Calculated band gap on the k-point mesh and volume per atom for crystals that contain oxygen

This table contains 9 crystals that contain oxygen with their band gap on the k-point mesh and volume per atom, calculated with PBE+U in VASP. Gaps under 0.1 eV are given as zero. The mean atomic mass is not a calculated result. It follows from the chemical formula.

| crystal | gap on the k-point mesh (eV) | volume per atom (Å³) | mean atomic mass (u) |
|---|---|---|---|
| Cs4MnSn2O7 (P-1) | 0.8 | 26.18 | 66.86 |
| Cs2KMn2O4 (Cmcm) | 0.0 | 22.19 | 53.20 |
| Tb2MnCrO6 (P2_1/c) | 1.0 | 11.57 | 52.08 |
| Sr3V2IrO9 (C2/c) | 0.0 | 12.62 | 46.73 |
| Co2Ag2Ge2O7 (Ama2) | 0.9 | 14.17 | 45.45 |
| Ca2CrCdO5 (Cc) | 0.0 | 14.76 | 36.06 |
| VCrCoO4 (Imma) | 1.5 | 11.02 | 32.27 |
| NaCa3VO6 (R-3c) | 2.1 | 12.40 | 26.38 |
| Na2Li6CrO6 (P6_3cm) | 2.4 | 10.99 | 15.71 |

Crystals with a larger volume per atom tend to have a smaller band gap on the k-point mesh. Cs4MnSn2O7 departs from the tendency relative to Sr3V2IrO9: volume per atom 26.18 Å³ against 12.62 Å³, band gap on the k-point mesh 0.8 eV against 0.0 eV. Its band gap on the k-point mesh is thus larger although its volume per atom is larger. For Sr3V2IrO9 and NaCa3VO6, volume per atom is nearly the same, 12.62 Å³ and 12.40 Å³. Band gap on the k-point mesh, at 0.0 eV and 2.1 eV, is clearly different.